Here we have 9 crystals that contain silicon. Their transverse speed of sound, volume per atom and elastic constant C33 were computed with SevenNet-l3i5+D3(BJ), using SevenNet.

| crystal | transverse speed of sound (km/s) | volume per atom (Å³) | C33 (GPa) |
|---|---|---|---|
| Ca2TiSiO6 (P4/mmm) | 5.449 | 10.42 | 322.1 |
| ZrHfSiGeO8 (I-4) | 3.624 | 10.19 | 331.9 |
| Hf2SiGeO8 (I-4m2) | 3.612 | 11.25 | 458.3 |
| HfZn4SiO8 (I-4) | 2.261 | 12.65 | 150.7 |
| Si5PbN8 (R-3m) | 5.329 | 9.44 | 366.4 |
| Sr2SiCO6 (R32) | 2.530 | 15.38 | 56.7 |
| Ti2Si3C5 (R3m) | 3.696 | 11.18 | 281.5 |
| Mg2TiSiO6 (R3) | 4.929 | 9.57 | 283.9 |
| HfZn2SiO6 (R3) | 3.699 | 10.08 | 281.6 |

On the whole, a crystal with a larger volume per atom usually has a lower transverse speed of sound. The tendency does not hold for Ca2TiSiO6 compared with Mg2TiSiO6. Although the volume per atom of Ca2TiSiO6 is larger, at 10.42 Å³ against 9.57 Å³, its transverse speed of sound of 5.449 km/s is higher than the 4.929 km/s of Mg2TiSiO6. The volume per atom runs from 9.44 Å³ for Si5PbN8 up to 15.38 Å³ for Sr2SiCO6.